Below are the change in volume per atom and maximum gap near the Fermi level of 10 point defects in crystals that contain oxygen. All values come from PBEsol calculations run in VASP 6.6.1.

| crystal | crystal structure | defect | change in volume (%) | max. gap near the Fermi level (eV) |
|---|---|---|---|---|
| HfO2 | P4_2/nmc | 12.5% F, +0.5% biaxial strain in the (001) plane | -1.328 | 3.856 |
| ScBO3 | R-3c | Ge-doped, cell of 40 atoms | 1.995 | 2.544 |
| ZrHfO4 | P2_1 | 6.25% N | 0.420 | 2.434 |
| Ta2O5 | Cmmm | 20% Cl | 19.113 | 2.241 |
| SrTiO3 | cubic perovskite | Zr-doped, cell of 35 atoms | 2.688 | 1.978 |
| Mg3CdO4 | P4/mmm | Al-doped, −2% biaxial strain in the (001) plane, cell of 32 atoms | 3.344 | 0.800 |
| AuBiO3 | Ama2 | 8.33% N | -0.011 | 0.670 |
| WO3 | P4/ncc | Bi-doped, cell of 32 atoms | 0.364 | 0.661 |
| BaSnO2 | P4mm | 25% In | 2.759 | 0.537 |
| CoAgO2 | P6_3/mmc | Ge-doped, cell of 32 atoms | 1.721 | 0.266 |

Across these crystals, maximum gap near the Fermi level does not follow change in volume per atom in any obvious way. The largest maximum gap near the Fermi level in the table belongs to HfO2 with 12.5% F, at 3.856 eV, and the smallest to Ge-doped CoAgO2, at 0.266 eV.